**Mean nearest-neighbour distance, density and band gap computed for crystals that contain cadmium**

The table lists the mean nearest-neighbour distance, density and band gap of 13 crystals that contain cadmium, calculated with PBEsol in SIESTA. The mean atomic mass is not a calculated result. It follows directly from the formula.

| crystal | mean nearest-neighbour distance (Å) | density (g/cm³) | band gap (eV) | mean atomic mass (u) |
|---|---|---|---|---|
| CaLi4CdGe2 (R-3m) | 2.7070 | 3.94 | 0.00 | 41 |
| Li6Ga5Cd (P3m1) | 2.6711 | 4.58 | 0.00 | 42 |
| Ga4CdAu (Pmn2_1) | 2.6490 | 8.46 | 0.00 | 98 |
| CdSnTeSe (R3m) | 2.9443 | 6.70 | 0.00 | 109 |
| HgCdSe2 (P3m1) | 2.6547 | 6.76 | 0.00 | 118 |
| Zn2Cd2HgSe4S (Cm) | 2.5040 | 5.83 | 0.46 | 90 |
| GaInCdO4 (R3m) | 2.0482 | 6.59 | 0.60 | 52 |
| Zn3Cd6HgTe8Se2 (C2) | 2.6606 | 6.08 | 0.63 | 112 |
| Zn2Cd3Te4Se (I-4m2) | 2.6529 | 5.82 | 0.81 | 106 |
| Zn5CdSe6 (P3m1) | 2.4769 | 5.29 | 0.98 | 76 |
| ScAlCdO4 (R3m) | 2.0370 | 4.77 | 1.69 | 35 |
| LiCdCl3 (cubic perovskite) | 2.7742 | 2.79 | 1.82 | 45 |
| Mg2CdSe2S (Imm2) | 2.5143 | 3.74 | 2.04 | 59 |

- Compared pair by pair, the crystal whose density is higher usually has the higher mean atomic mass too.
- The tendency does not hold for Ga4CdAu and Zn3Cd6HgTe8Se2. Although Ga4CdAu has a higher density (8.46 g/cm³ against 6.08 g/cm³), its mean atomic mass of 98 u is lower than the 112 u of Zn3Cd6HgTe8Se2.
- Zn3Cd6HgTe8Se2 is less dense than Ga4CdAu even though its atoms are heavier. The reason is the room its atoms take up, with a volume per atom of 30.739 Å³ against 19.243 Å³.
- The density ranges from 2.79 g/cm³ for LiCdCl3 to 8.46 g/cm³ for Ga4CdAu.